We have now calculated the volume per atom, density and density of states near the Fermi level for 15 crystals that contain lead, using PBE+D3(BJ) in VASP, and the results are collected in the table. The mean atomic mass is given by the formula of each crystal and is not an output of the calculations.

| crystal | structure | volume per atom (Å³) | density (g/cm³) | DOS within 0.2 eV of the Fermi level (states/eV per atom) | mean atomic mass (u) |
|---|---|---|---|---|---|
| CaPbH4 | P-6m2 | 11.39 | 6.1 | 0.05 | 42 |
| Ag2SiPbO4 | Pmmm | 12.65 | 8.5 | 0.20 | 64 |
| Ga2CdPbO6 | P-3m1 | 12.68 | 7.3 | 0.31 | 56 |
| HgPbO2 | Pmma | 16.24 | 11.2 | 0.22 | 110 |
| PtPbS4 | P-3m1 | 20.13 | 7.3 | 0.17 | 88 |
| VSnPbC | Pmm2 | 21.33 | 7.6 | 0.67 | 97 |
| Cu2PbP2Cl2 | Fmm2 | 22.04 | 5.0 | 0.43 | 67 |
| TiPb2Se2S4 | P-3m1 | 22.51 | 6.1 | 0.46 | 83 |
| Mg2CdPb | F-43m | 23.91 | 6.4 | 0.40 | 92 |
| Na2CdPb | F-43m | 24.50 | 6.2 | 0.18 | 91 |
| AuPb2 | I4/mcm | 25.60 | 13.2 | 0.36 | 204 |
| SiPbAs2 | P3m1 | 28.33 | 5.6 | 0.13 | 96 |
| La3Pb | Cu3Au type | 31.27 | 8.3 | 1.33 | 156 |
| SiPbSb2 | R3m | 34.79 | 5.7 | 0.31 | 120 |
| Tl2GePbTe2 | R3m | 35.48 | 7.4 | 0.16 | 157 |

The mean atomic mass and the density of states near the Fermi level don't seem to be connected in any clear way here. La3Pb and Tl2GePbTe2 have almost the same mean atomic mass (156 u and 157 u), but their density of states near the Fermi level differs clearly, 1.33 states/eV per atom against 0.16 states/eV per atom.